### The outward shift of the neighbours, defect formation energy and maximum shift of a host atom of point defects in crystals that contain arsenic

Using the unnamed code with PBEsol, the outward shift of the neighbours, defect formation energy and maximum shift of a host atom were calculated for 9 point defects in crystals that contain arsenic, and the results are gathered in the table.

```
crystal,crystal structure,defect,mean outward shift of neighbours (Å),defect formation energy (eV),max. shift of a host atom (Å)
Al4Ga3AsP6,R3m,"Ga-on-Al antisite (site 3 of 4), cell of 56 atoms",-0.003,0.355,0.0
Al2Ga4As3P3,P1,"P-on-Ga antisite (site 2 of 4), cell of 36 atoms",0.041,2.534,0.1
In4SbAs3,Cm,"Sb-on-As antisite (site 2 of 4), cell of 32 atoms",0.120,0.358,0.2
LuInAsCl,–,"In-on-Lu antisite, sheet, cell of 36 atoms",0.220,3.103,0.3
In2AsP,P-4m2,"In-on-P antisite, cell of 32 atoms",0.170,2.220,0.3
RuAs2,Pnnm,"As vacancy, cell of 23 atoms",0.158,2.913,0.3
Co3Ni3As4P2,Cm,"Co-on-P antisite (next to 3 Co and 2 Ni), cell of 24 atoms",0.150,2.357,0.3
Ga2SbAs,P-4m2,"As vacancy, +2.4% biaxial strain in the (001) plane, cell of 31 atoms",-0.372,3.032,0.6
Al4AsP3,Amm2,"P vacancy (site 1 of 2), cell of 31 atoms",-0.160,3.972,0.6
```

- The largest outward shift of the neighbours in the table belongs to the In-on-Lu antisite in LuInAsCl (0.220 Å), and the smallest to the As vacancy in Ga2SbAs (-0.372 Å).
- The maximum shift of a host atom does not follow the outward shift of the neighbours in any clear way across this set.
- Splitting the table helps here: the 3 crystals that contain gallium average -0.111 Å in outward shift of the neighbours, the remaining ones 0.110 Å.